Below are the surface energy and mean nearest-neighbour distance of 11 films with (001) faces. They were calculated, not measured. The method was optB88-vdW, and the program was CP2K.

```
crystal,crystal structure,film,surface energy (J/m²),mean nearest-neighbour distance (Å)
TlBr(001),rock salt,13.5 Å,0.2,3.2226
CsI3(001),Pnma,10.1 Å,0.2,3.1993
PbSe(001),rock salt,15.5 Å,0.4,3.0112
TiGe2(001),Fddd,10.9 Å,1.6,2.6224
KVSe2(001),C2/c,10.4 Å,0.8,2.5696
PdSi(001),Pnma,9.1 Å,1.7,2.4447
TaC(001),rock salt,9.0 Å,1.9,2.1374
HfO2(001),P2_1/c,7.8 Å,1.9,1.9836
ZrTiO4(001),P2_12_12,11.4 Å,2.6,1.9584
RuO2(001),rutile,4.6 Å,2.3,1.8854
ZnWO4(001),P2/c,4.9 Å,0.9,1.8076
```

Crystals with a larger mean nearest-neighbour distance mostly have a lower surface energy. An exception appears with TaC(001) and ZnWO4(001). With 2.1374 Å, TaC(001) has the larger mean nearest-neighbour distance, while ZnWO4(001) has 1.8076 Å. The surface energy of TaC(001), 1.9 J/m², is higher than the 0.9 J/m² of ZnWO4(001). Sorted by mean nearest-neighbour distance, the table starts with ZnWO4(001) at 1.8076 Å. It ends with TlBr(001) at 3.2226 Å.